### Calculated Poisson's ratio, elastic constant C11, mean nearest-neighbour distance and elastic constant C44 of crystals of space group P-3m1 that contain arsenic

The table below lists the Poisson's ratio, elastic constant C11, mean nearest-neighbour distance and elastic constant C44 of 10 crystals of space group P-3m1 that contain arsenic, all calculated at the PET-OMat-S level with UPET 0.3.1.

| crystal | Poisson's ratio | C11 (GPa) | mean nearest-neighbour distance (Å) | C44 (GPa) |
|---|---|---|---|---|
| Nb2AlAsS4 | 0.313 | 146 | 2.4577 | 20.46 |
| VMnAs2 | 0.268 | 133 | 2.5002 | 123.49 |
| Nb2GaAsS4 | 0.400 | 130 | 2.5162 | 0.88 |
| Nb2InAsS4 | 0.345 | 131 | 2.5374 | 9.61 |
| Nb2BiAsS4 | 0.353 | 145 | 2.5486 | 13.08 |
| Al2GaAs3 | 0.322 | 116 | 2.6607 | 38.26 |
| LaAl2As2 | 0.297 | 89 | 2.6770 | 46.15 |
| Mg3As2 | 0.319 | 98 | 2.6870 | 22.59 |
| CaMg2As2 | 0.210 | 99 | 2.7509 | 37.84 |
| Cs3As2I9 | 0.263 | 14 | 3.1229 | 2.40 |

The mean nearest-neighbour distance ranges from 2.4577 Å for Nb2AlAsS4 to 3.1229 Å for Cs3As2I9. There is a general tendency for the elastic constant C11 to be lower in those crystals whose mean nearest-neighbour distance is larger. The tendency does not hold for Nb2BiAsS4 and Nb2GaAsS4. Although the mean nearest-neighbour distance of Nb2BiAsS4 is larger (2.5486 Å as against 2.5162 Å), its elastic constant C11 of 145 GPa is higher than the 130 GPa of Nb2GaAsS4.